## Calculated work function and density of states near the Fermi level of films with (10-10) faces

The work function and density of states near the Fermi level of 10 films with (10-10) faces are listed in the table below. All values were calculated at the PBEsol level with GPAW.

| crystal | crystal structure | film | work function (eV) | DOS within 0.2 eV of the Fermi level (states/eV per atom) |
|---|---|---|---|---|
| CoAg(10-10) | R-3m | 3.9 Å | 4.705 | 1.61 |
| Ti2O(10-10) | CdI2 type | 12.8 Å | 3.634 | 1.02 |
| Ba4Mg7Cd(10-10) | – | 11 Å, Cd at the surface | 2.386 | 0.93 |
| VP(10-10) | – | 8 Å, P at the surface | 4.830 | 0.91 |
| ZrRuAs(10-10) | P-62m | 22.7 Å | 3.734 | 0.66 |
| Rh7Si2Pb5(10-10) | – | 11 Å, Si at the surface | 4.290 | 0.57 |
| MgAl(10-10) | R-3m | 14.0 Å | 3.781 | 0.45 |
| HfNb2CN2(10-10) | P-3m1 | 8.2 Å | 4.142 | 0.40 |
| Ta2NbN3(10-10) | – | 14 Å, N at the surface | 4.691 | 0.40 |
| TiC(10-10) | P6_3/mmc | 9.3 Å | 3.735 | 0.15 |

For the crystals in the table, the work function gives no clear indication of the density of states near the Fermi level. Among the crystals considered, VP(10-10) has the largest work function, at 4.830 eV, while the smallest work function, 2.386 eV, is obtained for Ba4Mg7Cd(10-10).